The table below lists the longitudinal speed of sound, entropy at 298 K, elastic constant C12 and maximum zone-centre phonon frequency without LO shift of 16 crystals that contain nickel, which we calculate with PBEsol in VASP.

| crystal | structure | longitudinal speed of sound (km/s) | entropy at 298 K (J/(K·mol of atoms)) | C12 (GPa) | max. phonon at Γ, no LO shift (cm⁻¹) |
|---|---|---|---|---|---|
| Ni2B | I4/mcm | 7.160 | 20.76 | 232.2 | 501 |
| NbNiRuSi2 | I-4m2 | 6.654 | 26.35 | 178.3 | 559 |
| NiRu | R-3m | 6.569 | 30.72 | 211.6 | 249 |
| ScNi2 | cubic Laves | 6.051 | 29.85 | 124.6 | 339 |
| ZrNiGe | half-Heusler | 5.972 | 28.43 | 93.8 | 254 |
| InNi3N | Pm-3m | 5.830 | 29.07 | 149.4 | 540 |
| Al3NiPtRh | P4mm | 5.546 | 29.39 | 155.9 | 374 |
| TaNiSi | half-Heusler | 5.530 | 29.34 | 151.7 | 310 |
| TaAlNi2 | Heusler | 5.285 | 33.99 | 188.5 | 303 |
| MgNi2Sn | Heusler | 5.129 | 33.45 | 112.7 | 290 |
| ZrNi2Sn | Heusler | 5.118 | 38.60 | 144.6 | 194 |
| YNi2 | cubic Laves | 5.111 | 33.48 | 105.9 | 264 |
| MgNi2Sb | Heusler | 4.973 | 35.88 | 112.5 | 284 |
| LuNi2 | cubic Laves | 4.430 | 34.98 | 115.5 | 294 |
| LuNi2Sn | Heusler | 4.267 | 39.73 | 107.9 | 173 |
| LuNiBi | half-Heusler | 3.829 | 39.28 | 49.7 | 181 |

Crystals with a higher maximum zone-centre phonon frequency without LO shift tend to have a lower entropy at 298 K, though the relation is not strict. TaAlNi2 and ZrNiGe go against this tendency: TaAlNi2 has the higher maximum zone-centre phonon frequency without LO shift (303 cm⁻¹ against 254 cm⁻¹), yet its entropy at 298 K is higher (33.99 J/(K·mol of atoms) against 28.43 J/(K·mol of atoms)). For the crystals that contain lutetium, 3 in number, the mean maximum zone-centre phonon frequency without LO shift is 216 cm⁻¹, while the remaining crystals average 343 cm⁻¹.